**Table of crystals of three elements with their computed band gaps**

For 10 crystals of three elements we calculated the band gaps with r2SCAN in GPAW, and the table collects the results. Before any of this, the structures had already been relaxed with PBEsol. Keep in mind that the mean atomic mass comes from the formula, not from the calculations.

| crystal | mean atomic mass (u) | band gap (eV) |
|---|---|---|
| CoNiCu (Imm2) | 60.4 | 0.000 |
| Rb4PCl (P-6m2) | 68.0 | 0.500 |
| In2MoO6 (P-31m) | 46.8 | 2.307 |
| AlBN2 (Pmn2_1) | 16.5 | 4.779 |
| Li7NbO6 (R3) | 17.0 | 4.290 |
| FePdB (Ima2) | 57.7 | 0.000 |
| TaAlCo2 (P4/mmm) | 81.4 | 0.000 |
| Hf2Ga3Au3 (Amm2) | 144.6 | 0.000 |
| CdPbSe2 (R-3m) | 119.4 | 0.627 |
| Ta2ZnO6 (P4_2/mnm) | 58.1 | 3.435 |

For FePdB and Ta2ZnO6 the mean atomic mass is almost equal, 57.7 u versus 58.1 u. The band gap is not: 0.000 eV versus 3.435 eV. The mean atomic mass and the band gap mostly pull in opposite directions here. Where the mean atomic mass is higher, the band gap is usually smaller.

One pair that breaks the pattern is CdPbSe2 and FePdB. The mean atomic mass of CdPbSe2 is 119.4 u and that of FePdB is 57.7 u, yet the band gap of CdPbSe2, 0.627 eV, is larger than the 0.000 eV of FePdB. A quick split helps here: the 3 crystals that contain oxygen come to 3.344 eV in mean band gap, the others to 0.844 eV.